Calculated mean nearest-neighbour distance, heat capacity at 300 K and entropy at 298 K of crystals with the zinc-blende structure

With VASP 6.6.1, the mean nearest-neighbour distance, heat capacity at 300 K and entropy at 298 K were computed at the PBE level for 7 crystals with the zinc-blende structure, which are collected in the following table.

```
crystal  mean nearest-neighbour distance (Å)  isobaric heat capacity at 300 K (J/(K·mol of atoms))  entropy at 298 K (J/(K·mol of atoms))
ZnTe                                   2.676                                                  24.4                                     42
InAs                                   2.680                                                  24.0                                     40
ZnSe                                   2.485                                                  23.9                                     37
ZnS                                    2.358                                                  22.8                                     30
SiGe                                   2.423                                                  21.8                                     26
AlP                                    2.384                                                  20.8                                     21
ZnO                                    2.004                                                  20.5                                     23
```

The mean nearest-neighbour distance ranges from 2.004 Å for ZnO to 2.680 Å for InAs. A tendency is seen for the heat capacity at 300 K to be higher where the mean nearest-neighbour distance is larger. An exception to this tendency is InAs: its mean nearest-neighbour distance is larger than that of ZnTe (2.680 Å against 2.676 Å), yet its heat capacity at 300 K is lower (24.0 J/(K·mol of atoms) against 24.4 J/(K·mol of atoms)).